Crystals of space group R-3m that contain silver compared by lattice parameter a, formation energy and density

We calculate the lattice parameter a, formation energy and density of 6 crystals of space group R-3m that contain silver. We use LDA and run the calculations in CP2K. The table below shows the results. No calculation gives the mean atomic mass. We take it from the formula.

```json
[
  {"crystal": "CoAgO2", "a (Å)": 2.78, "formation energy (eV/atom)": -0.90, "density (g/cm³)": 8.2, "mean atomic mass (u)": 49.7},
  {"crystal": "AgAsSe2", "a (Å)": 3.85, "formation energy (eV/atom)": -0.10, "density (g/cm³)": 7.0, "mean atomic mass (u)": 85.2},
  {"crystal": "AgBiSe2", "a (Å)": 4.11, "formation energy (eV/atom)": -0.22, "density (g/cm³)": 8.5, "mean atomic mass (u)": 118.7},
  {"crystal": "AgSn", "a (Å)": 3.31, "formation energy (eV/atom)": 0.10, "density (g/cm³)": 9.1, "mean atomic mass (u)": 113.3},
  {"crystal": "ZnAg", "a (Å)": 2.81, "formation energy (eV/atom)": -0.04, "density (g/cm³)": 9.6, "mean atomic mass (u)": 86.6},
  {"crystal": "AgSbSe2", "a (Å)": 4.05, "formation energy (eV/atom)": -0.16, "density (g/cm³)": 7.2, "mean atomic mass (u)": 96.9}
]
```

- The mean atomic mass and the lattice parameter a tend to rise together. A higher mean atomic mass usually goes with a larger lattice parameter a.
- An exception is AgSn against AgAsSe2. Its mean atomic mass is higher (113.3 u against 85.2 u), yet its lattice parameter a is smaller (3.31 Å against 3.85 Å).
- CoAgO2 shows the smallest lattice parameter a, 2.78 Å. AgBiSe2 shows the largest, 4.11 Å.